The table below lists the mean nearest-neighbour distance and surface energy of 18 films that contain silicon, all of which I calculated with PET-OMat-S in UPET.

\begin{tabular}{lrrrr}
\hline
crystal & crystal structure & film & mean nearest-neighbour distance (Å) & surface energy (J/m²) \\
\hline
SiO2(0001) & P3\_221 & 7.4 Å & 1.592 & 2.2 \\
SiGeO4(100) & P-42\_1m & 6.5 Å & 1.775 & 0.9 \\
Si3C(11-20) & P3m1 & 6.7 Å & 1.980 & 0.7 \\
SiC(10-10) & NiAs type & 9.9 Å & 1.997 & 2.6 \\
SiSe2(110) & I-42d & 6.0 Å & 2.205 & 0.4 \\
CoNiSiGe(010) & Pmc2\_1 & 11.7 Å & 2.288 & 1.9 \\
Ni2SiGe(001) & P2\_1 & 9.4 Å & 2.309 & 0.7 \\
NiPtSi2(100) & Pmn2\_1 & 5.3 Å & 2.312 & 1.5 \\
IrRuSi4(11-20) & R-3m & 7.6 Å & 2.412 & 1.3 \\
CeFeSi(100) & P4/nmm & 6.1 Å & 2.449 & 1.3 \\
Cr2WSi6(001) & C222 & 6.4 Å & 2.492 & 1.7 \\
Pd2SiGe(100) & Pmma & 9.8 Å & 2.501 & 0.5 \\
LaIr2Si2(100) & I4/mmm & 6.2 Å & 2.543 & 1.6 \\
TiTaSi2(100) & Immm & 3.6 Å & 2.559 & 1.9 \\
MoSiGe(110) & I4mm & 11.6 Å & 2.588 & 1.7 \\
W2MoSi6(001) & Immm & 19.4 Å & 2.589 & 2.6 \\
Ta3Si2Ge4(001) & C2 & 13.4 Å & 2.634 & 1.7 \\
Y2Sc2Si3(11-20) & P-6m2 & 7.1 Å & 2.670 & 1.0 \\
\hline
\end{tabular}

I found the largest mean nearest-neighbour distance for Y2Sc2Si3(11-20), at 2.670 Å, while the smallest belongs to SiO2(0001), at 1.592 Å. I also checked whether the surface energy depends on the mean nearest-neighbour distance, but the values in the table show no clear link. Although the mean nearest-neighbour distance of Si3C(11-20) (1.980 Å) hardly differs from that of SiC(10-10) (1.997 Å), the surface energy is 0.7 J/m² in one case and 2.6 J/m² in the other.